### Overview of linear thermal expansion coefficient at 300 K, elastic constant C11, transverse speed of sound and bulk modulus in crystals that contain osmium

For 7 crystals that contain osmium, the linear thermal expansion coefficient at 300 K, elastic constant C11, transverse speed of sound and bulk modulus were calculated with PET-OMAD-S using UPET, and the results are given below.

| crystal | structure | linear thermal expansion at 300 K (×10⁻⁶/K) | C11 (GPa) | transverse speed of sound (km/s) | bulk modulus (GPa) |
|---|---|---|---|---|---|
| ZrOs2 | P6_3/mmc | 6 | 388 | 2.19 | 263 |
| ScOs2 | P6_3/mmc | 7 | 343 | 2.15 | 238 |
| AlOs | CsCl type | 7 | 337 | 2.89 | 237 |
| Nb3Os | Pm-3n | 5 | 363 | 2.81 | 209 |
| Al2Os | I4/mmm | 8 | 286 | 3.48 | 186 |
| OsSe2 | Pa-3 | 8 | 325 | 2.98 | 160 |
| LaOs2Si2 | I4/mmm | 7 | 248 | 2.65 | 138 |

In this table, bulk modulus and elastic constant C11 tend to rise together. Compare ScOs2 and Nb3Os: the bulk modulus is 238 GPa for ScOs2 and 209 GPa for Nb3Os, yet the elastic constant C11 of ScOs2, 343 GPa, is lower than that of Nb3Os, 363 GPa. The highest bulk modulus in the table belongs to ZrOs2 (263 GPa), the lowest to LaOs2Si2 (138 GPa).